Point defects in crystals that contain molybdenum and their calculated change in volume per atom and density of states near the Fermi level

The table below lists the change in volume per atom and density of states near the Fermi level of 12 point defects in crystals that contain molybdenum, calculated with r2SCAN in VASP.

```
crystal     crystal structure                      defect  change in volume (%)  DOS within 0.4 eV of the Fermi level (states/eV per atom)
CrW2MoC4                 Pmm2                      25% Re                  −0.7                                                      0.196
W5Mo3                    C2/m                    16.7% Re                  −0.3                                                      0.497
TaWMo2P4                 Amm2                     12.5% S                   0.0                                                      0.448
Mo3Ge                   Pm-3n                    12.5% Ga                   0.0                                                      0.478
OsMo3                   Pm-3n  Ag-doped, cell of 32 atoms                   0.4                                                      0.927
ReMo3                  P4/mmm                    8.33% Ta                   0.8                                                      0.719
Nb2W2Mo                    Cm                    16.7% Zr                   1.3                                                      0.634
WMo                 CsCl type                    6.25% Pb                   1.3                                                      0.456
MoSiC2                    R3m  Ga-doped, cell of 28 atoms                   1.4                                                      0.378
GaMo2C               P6_3/mmc  Sn-doped, cell of 32 atoms                   1.5                                                      0.569
HfNb3Mo2N6               P3m1                     16.7% O                   3.3                                                      0.406
TiMoN2                  P-6m2                      25% Sn                   3.6                                                      0.448
```

There is no evident relation in this table between the density of states near the Fermi level of a crystal and its change in volume per atom. The mean density of states near the Fermi level is 0.381 states/eV per atom for the 3 crystals that contain carbon and 0.557 states/eV per atom for those that do not. The highest density of states near the Fermi level in the table belongs to Ag-doped OsMo3, at 0.927 states/eV per atom, while the lowest is that of CrW2MoC4 with 25% Re, at 0.196 states/eV per atom.